Results for point defects in crystals that contain arsenic: outward shift of the neighbours, maximum shift of a host atom and defect formation energy

The table below lists the outward shift of the neighbours, maximum shift of a host atom and defect formation energy of 11 point defects in crystals that contain arsenic, calculated with PBEsol in the unnamed plane-wave code.

| crystal | crystal structure | defect | mean outward shift of neighbours (Å) | max. shift of a host atom (Å) | defect formation energy (eV) |
|---|---|---|---|---|---|
| GaInSbAs | P3m1 | In-on-Ga antisite, cell of 36 atoms | 0.1 | 0.14 | 0.2 |
| Cu6Hg3As4S12 | R3 | As vacancy (site 2 of 2), cell of 24 atoms | -0.1 | 0.24 | 1.6 |
| AlIn5As6 | Cm | As-on-In antisite (site 1 of 5), cell of 36 atoms | 0.0 | 0.03 | 1.6 |
| AlIn6As7 | I-4m2 | As-on-In antisite (site 2 of 3), cell of 28 atoms | 0.0 | 0.03 | 1.7 |
| Al2Ga2Sb3As | R3m | Ga vacancy (next to 4 Sb), cell of 31 atoms | -0.3 | 0.41 | 1.9 |
| AlInSbAs | P3m1 | In vacancy, cell of 35 atoms | -0.3 | 0.38 | 3.1 |
| Ga2AsP | R3m | P vacancy, cell of 27 atoms | -0.2 | 0.73 | 3.5 |
| Al3GaAs3P | Pm | As vacancy (next to 3 Al and 1 Ga), cell of 31 atoms | -0.3 | 0.39 | 3.6 |
| NiRhAs | P4/nmm | As vacancy, cell of 23 atoms | 0.0 | 0.05 | 3.7 |
| Al4As3P | Amm2 | Al vacancy (next to 4 As), cell of 63 atoms | -0.3 | 0.28 | 4.1 |
| ThSc3As4 | Pm-3m | Sc vacancy, cell of 31 atoms | 0.1 | 0.10 | 4.2 |

There is a general tendency for the outward shift of the neighbours to be smaller in crystals whose maximum shift of a host atom is larger, with some departures. This does not hold for the In-on-Ga antisite in GaInSbAs and the As-on-In antisite in AlIn5As6. Although the maximum shift of a host atom of the In-on-Ga antisite in GaInSbAs is larger (0.14 Å compared with 0.03 Å), its outward shift of the neighbours is larger (0.1 Å compared with 0.0 Å). The same departure from the tendency appears for the P vacancy in Ga2AsP and the In vacancy in AlInSbAs. Although the P vacancy in Ga2AsP has the larger maximum shift of a host atom of the two (0.73 Å versus 0.38 Å), its outward shift of the neighbours is larger: -0.2 Å against -0.3 Å. Of the crystals listed, 3 contain phosphorus. Their mean maximum shift of a host atom is 0.47 Å, while the others have a mean of 0.17 Å.

The defects are neutral, and their energies refer to atoms exchanged with the pure elements.